Films that contain zinc: electron affinity and ionisation energy

Calculations with TPSS in VASP 6.6.1 supplied the electron affinity and ionisation energy shown for the 6 films that contain zinc in this table. The geometries are taken from an earlier relaxation carried out with r2SCAN.

| crystal | crystal structure | film | electron affinity (eV) | ionisation energy (eV) |
|---|---|---|---|---|
| ZnF2(110) | rutile | 6.8 Å | 4.732 | 8.39 |
| MgZn2Se3(010) | Imm2 | 12.2 Å | 3.868 | 6.09 |
| Zn3SeS2(11-20) | P3m1 | 5.8 Å | 3.458 | 5.90 |
| ZnO(110) | zinc blende | 6.4 Å | 4.394 | 5.84 |
| ZnSe(110) | zinc blende | 6.0 Å | 3.517 | 5.70 |
| K2Zn6O7(110) | P4_2/mnm | 7.7 Å | 3.197 | 3.27 |

At 8.39 eV, the ionisation energy of ZnF2(110) is the highest listed, whereas that of K2Zn6O7(110), at 3.27 eV, is the lowest. On the whole, the electron affinity follows the ionisation energy. Where the ionisation energy is higher, the electron affinity is usually larger too. Compare MgZn2Se3(010) with ZnO(110). The former has the higher ionisation energy, 6.09 eV against 5.84 eV, but its electron affinity is smaller, 3.868 eV against 4.394 eV. A near match in ionisation energy (5.90 eV for Zn3SeS2(11-20), 5.84 eV for ZnO(110)) does not carry over to the electron affinity, which is 3.458 eV for Zn3SeS2(11-20) and 4.394 eV for ZnO(110).